**Table of maximum atomic spin moment and density of states near the Fermi level for crystals of two elements**

VASP was used to calculate maximum atomic spin moment and density of states near the Fermi level at the PBEsol+SOC level for 12 crystals of two elements, and the table reports the values obtained. Structures used in these calculations had been relaxed with r2SCAN.

```
crystal,structure,max. spin moment of an atom (μB),DOS within 0.2 eV of the Fermi level (states/eV per atom)
V3Cu,Pm-3n,0.208,1.6
TiCu3,Cu3Au type,0.591,1.4
Mn3Ge,Cu3Au type,2.356,1.2
TaCo5,C2/m,1.354,1.2
Ni7W,Fm-3m,0.269,1.2
Co7Ni2,P-31m,1.689,1.1
MnRu,Imma,3.117,1.0
VAu3,Cu3Au type,2.459,0.9
TiCu7,Fm-3m,0.528,0.7
TiAl5,R32,0.243,0.7
V2O3,R-3c,1.152,0.7
VO2,P4_2/mnm,1.029,0.5
```

In this set of crystals, density of states near the Fermi level shows no clear dependence on maximum atomic spin moment. Of the crystals in the table, 3 contain copper. Their mean density of states near the Fermi level is 1.2 states/eV per atom, compared with 0.9 states/eV per atom for the others.